**Values of lattice parameter a, Young's modulus and density calculated for crystals of space group C2/m that contain oxygen**

We calculated the lattice parameter a, Young's modulus and density of 6 crystals of space group C2/m that contain oxygen with GFN1-xTB in tblite and list the results below.

| crystal | a (Å) | Young's modulus (GPa) | density (g/cm³) |
|---|---|---|---|
| IrRu3O8 | 9.06 | 176.10 | 8.00 |
| TiRu3O8 | 8.99 | 158.53 | 6.51 |
| Ru3PbO8 | 9.18 | 152.24 | 7.48 |
| Ga4SnO8 | 12.49 | 109.72 | 5.82 |
| ZnGa4CdO8 | 10.40 | 99.33 | 6.04 |
| Ga2O3 | 12.69 | 81.42 | 5.57 |

IrRu3O8 has the highest Young's modulus in the table, at 176.10 GPa, and Ga2O3 the lowest, at 81.42 GPa. Crystals with a larger lattice parameter a tend to have a lower Young's modulus.

The trend does not hold for IrRu3O8 relative to TiRu3O8. The lattice parameter a is larger for IrRu3O8 (9.06 Å) than for TiRu3O8 (8.99 Å), while the Young's modulus is higher for IrRu3O8 (176.10 GPa) than for TiRu3O8 (158.53 GPa). Averaged over the 3 crystals that contain gallium, the Young's modulus is 96.82 GPa, against 162.29 GPa for the rest.